Crystals of space group Imma that contain oxygen, lattice parameter a, shear modulus and bulk modulus from calculation

For 6 crystals of space group Imma that contain oxygen, lattice parameter a, shear modulus and bulk modulus were computed at the PBE level using the unnamed plane-wave code and are summarized in the table.

\begin{tabular}{lrrr}
\hline
crystal & a (Å) & shear modulus (GPa) & bulk modulus (GPa) \\
\hline
La2ZrHfO7 & 7.6659 & 85.2 & 159 \\
In2SiGeO7 & 6.7495 & 81.2 & 206 \\
GaInCdO4 & 6.2668 & 49.6 & 137 \\
Mg2SnO4 & 6.1191 & 67.5 & 130 \\
ScZnGaO4 & 6.0431 & 70.5 & 154 \\
MgGa2O4 & 5.8940 & 89.3 & 170 \\
\hline
\end{tabular}

La2ZrHfO7 has the largest lattice parameter a in the table (7.6659 Å), and MgGa2O4 has the smallest lattice parameter a (5.8940 Å). No correlation between bulk modulus and lattice parameter a can be identified from these values. The 3 crystals that contain gallium have a mean lattice parameter a of 6.0680 Å, against 6.8448 Å for the remainder.